Computed elastic constant C13, elastic constant C33 and bulk modulus across crystals of space group P3m1 that contain sulfur

For 8 crystals of space group P3m1 that contain sulfur, the elastic constant C13, elastic constant C33 and bulk modulus shown below come from calculations with PET-OMAD-S, run in UPET.

| crystal | C13 (GPa) | C33 (GPa) | bulk modulus (GPa) |
|---|---|---|---|
| Zn2BeS3 | 46 | 162.60 | 81.02 |
| Zn2BeSeS2 | 43 | 153.91 | 75.27 |
| Cd5HgSeS5 | 43 | 91.02 | 58.05 |
| Hg2SeS | 39 | 85.41 | 53.53 |
| Mg2Cd4Se5S | 37 | 77.04 | 50.07 |
| Mg2Zn3CdSe5S | 36 | 103.71 | 54.41 |
| Zn6Te2SeS3 | 34 | 125.10 | 61.30 |
| Zn6Te3Se2S | 32 | 109.52 | 55.85 |

As a rule, bulk modulus and elastic constant C33 rise together in this table. Cd5HgSeS5 and Mg2Zn3CdSe5S go against this tendency. Cd5HgSeS5 has the higher bulk modulus (58.05 GPa against 54.41 GPa), yet its elastic constant C33 is lower than that of Mg2Zn3CdSe5S: 91.02 GPa compared with 103.71 GPa.